## Table of change in volume per atom and distance to the site's neighbours: point defects in crystals that contain silicon

The table below lists the change in volume per atom and distance to the site's neighbours of 12 point defects in crystals that contain silicon, all calculated with PET-OMat-S in UPET 0.3.1.

```
crystal   crystal structure                      defect  change in volume (%)  mean distance to neighbours (Å)
Si3C                   P3m1   B-doped, cell of 32 atoms                 -3.88                             1.96
TaSiAs               P4/nmm  Mn-doped, cell of 24 atoms                 -1.48                             2.65
PdPtSiGe                 Pm  Ir-doped, cell of 32 atoms                 -0.50                             2.71
Si5Ge2                   Cm                    12.5% As                 -0.05                             2.46
Si7Ge                    R3  As-doped, cell of 32 atoms                  0.06                             2.47
HfSi2                  Cmcm  Ga-doped, cell of 30 atoms                  0.33                             2.74
BaMg4Si3             P4/mmm                    16.7% Ge                  0.59                             2.53
NiPtSi2              Pmn2_1  Pd-doped, cell of 32 atoms                  1.26                             2.66
Ti3TaSi4               Pmmm  Sn-doped, cell of 32 atoms                  1.96                             2.92
SiGe2Sn3               P3m1  Sb-doped, cell of 24 atoms                  3.20                             2.84
CoNiSi4                Pmmn  Zn-doped, cell of 24 atoms                  3.60                             2.46
Si3GeO8                  C2  Sn-doped, cell of 24 atoms                  3.88                             1.94
```

The change in volume per atom is largest for Sn-doped Si3GeO8 (3.88 %) and smallest for B-doped Si3C (-3.88 %). As far as this table goes, knowing the distance to the site's neighbours of a crystal tells one little about its change in volume per atom. Nearly matching distance to the site's neighbours values, 1.96 Å for B-doped Si3C and 1.94 Å for Sn-doped Si3GeO8, sit alongside a clear difference in change in volume per atom, -3.88 % against 3.88 %.